Below are mean nearest-neighbour distance and density for 11 crystals of three elements. These are calculated values, obtained with PET-OMAD-S in UPET 0.3.1. The atomic mass column is taken from the formula. It was not calculated.

\begin{tabular}{lrrrr}
\hline
crystal & structure & mean nearest-neighbour distance (Å) & mean atomic mass (u) & density (g/cm³) \\
\hline
LiAuSb & half-Heusler & 2.74 & 109 & 8.6 \\
Al2In3Sb5 & Cm & 2.73 & 101 & 5.2 \\
Hg2TeSe & P-4m2 & 2.71 & 152 & 8.0 \\
LiMgPt6 & P4/mmm & 2.71 & 150 & 17.2 \\
TaInSe2 & P-6m2 & 2.67 & 113 & 8.2 \\
HfRhGe & P-62m & 2.60 & 118 & 12.3 \\
V4GaS8 & F-43m & 2.26 & 41 & 4.1 \\
Si3Ge4C & P3m1 & 2.24 & 48 & 4.3 \\
Ta2SN & Amm2 & 2.16 & 102 & 12.3 \\
SiGe3O8 & Cmmm & 1.83 & 31 & 5.7 \\
WSO6 & P4mm & 1.61 & 39 & 5.4 \\
\hline
\end{tabular}

Where the mean nearest-neighbour distance is larger, the mean atomic mass is mostly higher too. The tendency does not hold for Al2In3Sb5 and HfRhGe. Here Al2In3Sb5 has the larger mean nearest-neighbour distance, 2.73 Å against 2.60 Å, but a lower mean atomic mass, 101 u against 118 u. Compare Al2In3Sb5 (mean nearest-neighbour distance 2.73 Å, mean atomic mass 101 u) with LiMgPt6 (mean nearest-neighbour distance 2.71 Å, mean atomic mass 150 u). The mean nearest-neighbour distances are close, the mean atomic masses clearly differ.